Computed density and volume per atom across a set of crystals that contain strontium

Using the unnamed code, the density and volume per atom of the 16 crystals that contain strontium collected in this table were computed with PBE. No calculation is involved in the mean atomic mass, which follows from the composition given by the formula.

| crystal | density (g/cm³) | mean atomic mass (u) | volume per atom (Å³) |
|---|---|---|---|
| SrW2 (cubic Laves) | 11.7 | 151.8 | 21.6 |
| SrTlW (P4/mmm) | 7.6 | 158.6 | 34.4 |
| SrPd2B3 (Pma2) | 7.3 | 55.5 | 12.6 |
| Sr2Tl3 (Pm-3m) | 5.7 | 157.7 | 46.3 |
| SrC3 (P1) | 4.7 | 30.9 | 11.0 |
| SrC4 (Pmmm) | 4.1 | 27.1 | 11.0 |
| SrAlO (P4/mmm) | 3.9 | 43.5 | 18.7 |
| Sr3Ru (P6_3/mmc) | 3.8 | 91.0 | 39.3 |
| SrB (I4_1/amd) | 3.8 | 49.2 | 21.5 |
| SrScS2 (Pmmn) | 3.5 | 49.2 | 23.6 |
| Sr3Zn (Cu3Au type) | 3.3 | 82.1 | 41.1 |
| SrBe2 (I4/mcm) | 3.2 | 35.2 | 18.0 |
| RbSr3AlSi3 (Pm-3m) | 3.1 | 57.4 | 30.9 |
| Sr3Zn2H (P4/mmm) | 2.8 | 65.8 | 38.6 |
| Sr2MgAl3 (P6/mmm) | 2.5 | 46.7 | 30.6 |
| CsSrMg6 (Amm2) | 2.3 | 45.8 | 33.3 |

Moving to entries with a higher mean atomic mass, one usually finds that the volume per atom is larger as well. Compared with CsSrMg6, SrW2 has a higher mean atomic mass (151.8 u vs. 45.8 u) and still a smaller volume per atom (21.6 Å³ vs. 33.3 Å³), contrary to the trend. Likewise, SrTlW shows the higher mean atomic mass when compared with Sr3Zn (158.6 u and 82.1 u, respectively), but its volume per atom is smaller (34.4 Å³ against 41.1 Å³).